The table lists the distance to the site's neighbours and change in volume per atom of 17 point defects in crystals that contain iridium, calculated with SevenNet-0 in SevenNet.

| crystal | crystal structure | defect | mean distance to neighbours (Å) | change in volume (%) |
|---|---|---|---|---|
| TiIr3 | Cu3Au type | Zr-doped, cell of 32 atoms | 2.80 | 1.14 |
| IrRu | R-3m | Pt-doped, cell of 32 atoms | 2.77 | 0.72 |
| Ir3W | P6_3/mmc | Mo-doped, cell of 24 atoms | 2.76 | −0.04 |
| Ir3Mo | P6_3/mmc | Co-doped, cell of 24 atoms | 2.73 | −0.93 |
| Ir | fcc | 12.5% Co | 2.72 | −2.62 |
| Ni5Pt2IrSi4 | P3m1 | 6.67% Ag | 2.71 | 2.28 |
| V3Ir | Pm-3n | Pt-doped, cell of 32 atoms | 2.70 | 0.37 |
| Cr3Ir | Pm-3n | 25% Au | 2.69 | 2.28 |
| PdPt2IrSi4 | Pm | Al-doped, cell of 32 atoms | 2.65 | 0.38 |
| LaIrGe3 | I4mm | 6.67% Ga | 2.64 | 0.04 |
| CoIrSi4 | P4/mmm | Pt-doped, cell of 24 atoms | 2.52 | 0.26 |
| NbVIr2O8 | Pmmm | F-doped, cell of 24 atoms | 2.18 | 0.76 |
| IrRu3O8 | R-3 | F-doped, cell of 24 atoms | 2.12 | 1.26 |
| IrO2 | P4_2/mnm | Sb-doped, cell of 24 atoms | 2.04 | 1.89 |
| TaIrO4 | Pmn2_1 | Ti-doped, cell of 24 atoms | 2.03 | −1.45 |
| Ir3WO8 | R-3 | 12.5% N | 1.93 | 0.46 |
| IrRuO4 | Cmmm | N-doped, −1.5% biaxial strain in the (100) plane, cell of 24 atoms | 1.91 | 0.23 |

The change in volume per atom does not follow the distance to the site's neighbours in any clear way here.